### Outward shift of the neighbours, defect formation energy and maximum shift of a host atom of selected point defects in crystals that contain carbon

Calculated values of outward shift of the neighbours, defect formation energy and maximum shift of a host atom are tabulated for 15 point defects in crystals that contain carbon. The method is MACE-MPA-0 and the program MACE.

```
crystal,crystal structure,defect,mean outward shift of neighbours (Å),defect formation energy (eV),max. shift of a host atom (Å)
Hf3WC4,R-3m,"W vacancy, cell of 31 atoms",0.07,4.5,0.077
TaNbC2,R-3m,"C vacancy (next to 3 Nb and 3 Ta), cell of 31 atoms",0.05,0.2,0.061
TiSiC2,P3m1,"Ti-on-Si antisite (site 4 of 4), cell of 48 atoms",0.10,0.3,0.134
TaNbWC3,I4mm,"W-on-Ta antisite, cell of 30 atoms",-0.01,1.8,0.126
Nb2GaC,P6_3/mmc,"Ga vacancy, cell of 31 atoms",0.00,2.4,0.031
Ti3CN2,P-3m1,"Ti vacancy (next to 3 C and 3 N), cell of 23 atoms",0.06,5.3,0.086
Zr4HfCN4,Cm,"N vacancy (site 4 of 4), cell of 29 atoms",0.05,3.4,0.058
Si5SnC6,P3m1,"Si vacancy (site 3 of 5), cell of 35 atoms",0.29,5.7,0.310
NbSi2C3,P3m1,"Si vacancy (site 2 of 2), cell of 23 atoms",0.31,5.6,0.355
SiC,wurtzite,"Si-on-C antisite, −0.75% biaxial strain in the (0001) plane, cell of 36 atoms",0.26,5.4,0.266
Zr2Al4C5,R-3m,"C vacancy (next to 3 Al and 3 Zr), cell of 43 atoms",0.11,0.7,0.154
TaSiC2,P3m1,"Si vacancy (site 2 of 2), +1.5% biaxial strain in the (0001) plane, cell of 31 atoms",0.36,4.8,0.474
ZrHfC2,P4/mmm,"Zr-on-Hf antisite, cell of 32 atoms",0.02,0.3,0.017
V2AlC,P6_3/mmc,"C-on-Al antisite, cell of 32 atoms",-0.08,3.9,0.164
Nb6CN2,P-3m1,"C vacancy, cell of 35 atoms",0.02,2.3,0.049
```

The extremes of maximum shift of a host atom are the Si vacancy in TaSiC2 with 0.474 Å and the Zr-on-Hf antisite in ZrHfC2 with 0.017 Å. Crystals with a larger outward shift of the neighbours mostly have a larger maximum shift of a host atom as well. Compare the C vacancy in TaNbC2 with the C-on-Al antisite in V2AlC: the outward shift of the neighbours is 0.05 Å and −0.08 Å respectively, so the C vacancy in TaNbC2 has the larger outward shift of the neighbours, yet its maximum shift of a host atom is smaller (0.061 Å against 0.164 Å). Crystals that contain silicon (5 of them) have an average maximum shift of a host atom of 0.308 Å, and the others one of 0.082 Å.

We treat the defects as neutral. Their energies refer to exchange of atoms with the pure elements.